Density of states near the Fermi level and defect formation energy across point defects in crystals that contain silver

For 11 point defects in crystals that contain silver the density of states near the Fermi level and defect formation energy were computed with r2SCAN, using VASP 6.6.1, and the results are listed below.

| crystal | crystal structure | defect | DOS within 0.4 eV of the Fermi level (states/eV per atom) | defect formation energy (eV) |
|---|---|---|---|---|
| Ag3AsO4 | P-43n | Xe interstitial, cell of 33 atoms | 0.08 | 4.1 |
| Ti4Al5Ag | P4/mmm | Al vacancy (site 1 of 3), cell of 39 atoms | 0.66 | 3.0 |
| Nb3Ag | P2/m | Ag vacancy, cell of 31 atoms | 0.85 | 2.3 |
| Ag2Te | P2_1/c | Cu interstitial, cell of 25 atoms | 0.12 | 1.0 |
| Ag3AsS4 | P-43m | Ag interstitial, cell of 33 atoms | 0.10 | 0.8 |
| In4CuAg | I422 | Cu-on-In antisite, cell of 24 atoms | 0.38 | 0.7 |
| MgZnAg6 | P4/mmm | Ag vacancy (next to 8 Ag and 4 Zn), cell of 31 atoms | 0.28 | 0.6 |
| Ag5Pb2O6 | P-31m | Ag vacancy (3-fold site), cell of 25 atoms | 0.07 | 0.5 |
| AgSnBi | R-3m | Ag interstitial, cell of 25 atoms | 0.28 | 0.4 |
| Ga2Ag9Sn | P-3m1 | Sn-on-Ga antisite, cell of 36 atoms | 0.29 | 0.1 |
| Ta2Ag | Cmmm | Ta-on-Ag antisite, cell of 36 atoms | 0.84 | −1.2 |

Of all the entries, the Xe interstitial in Ag3AsO4 comes out with the highest defect formation energy (4.1 eV) and the Ta-on-Ag antisite in Ta2Ag with the lowest (−1.2 eV). For these crystals, knowing the defect formation energy does not help much in guessing the density of states near the Fermi level.

The defects are neutral, and their energies are for atoms exchanged with the pure elements.